# Calculated bulk modulus and maximum zone-centre phonon frequency without LO shift for crystals of four elements

Using UPET 0.3.1 with PET-OMAD-S+D3(BJ), we obtained the bulk modulus and maximum zone-centre phonon frequency without LO shift of 9 crystals of four elements, listed in the table below.

```
crystal,structure,bulk modulus (GPa),"max. phonon at Γ, no LO shift (cm⁻¹)"
BiSb5Te6Se3,Cm,47,172
GaInBN3,Cm,202,936
Al3In2As4P,Imm2,69,410
YScGa2N4,R-3m,206,655
In4GeBi2Te,I-42m,41,224
W2Mo2SeS7,Pm,79,454
Y2Sc3GaN6,C2/m,192,638
Sc2AlInN4,Cm,204,655
Al3In5P4N4,P3m1,101,722
```

- The maximum zone-centre phonon frequency without LO shift spans from 172 cm⁻¹ for BiSb5Te6Se3 to 936 cm⁻¹ for GaInBN3.
- As the maximum zone-centre phonon frequency without LO shift grows, the bulk modulus tends to grow with it, though not in every case.
- An exception appears between GaInBN3 (maximum zone-centre phonon frequency without LO shift 936 cm⁻¹, bulk modulus 202 GPa) and YScGa2N4 (maximum zone-centre phonon frequency without LO shift 655 cm⁻¹, bulk modulus 206 GPa). The maximum zone-centre phonon frequency without LO shift is higher for GaInBN3, but its bulk modulus is lower.
- The mean maximum zone-centre phonon frequency without LO shift is 721 cm⁻¹ for the 5 crystals that contain nitrogen and 315 cm⁻¹ for the remaining ones.